Below are band gap and density for 9 crystals that contain oxygen. Every value is a calculated result. The calculations used PBEsol and were run in SIESTA.

```
crystal            band gap (eV)  density (g/cm³)
ZrTiO4 (P4/nbm)             2.90            5.378
ScNbGe2O6 (Amm2)            2.79            4.720
Ba2CaMoO6 (Fm-3m)           2.02            5.794
Ca3WO6 (R-3)                3.29            4.810
MgCd3O4 (Pm-3m)             0.00            7.123
CaZn5O6 (P3m1)              1.00            5.097
CrOsO6 (P4/mbm)             0.00            6.022
TiGe3O8 (Immm)              1.45            5.503
AlInCO (P6_3mc)             0.26            5.655
```

In this table, a larger band gap tends to go with a lower density. The tendency has exceptions. Compare Ba2CaMoO6 with CaZn5O6. The band gap is 2.02 eV for Ba2CaMoO6 and 1.00 eV for CaZn5O6, so it is larger for Ba2CaMoO6. The density is 5.794 g/cm³ for Ba2CaMoO6 and 5.097 g/cm³ for CaZn5O6, which is higher for Ba2CaMoO6.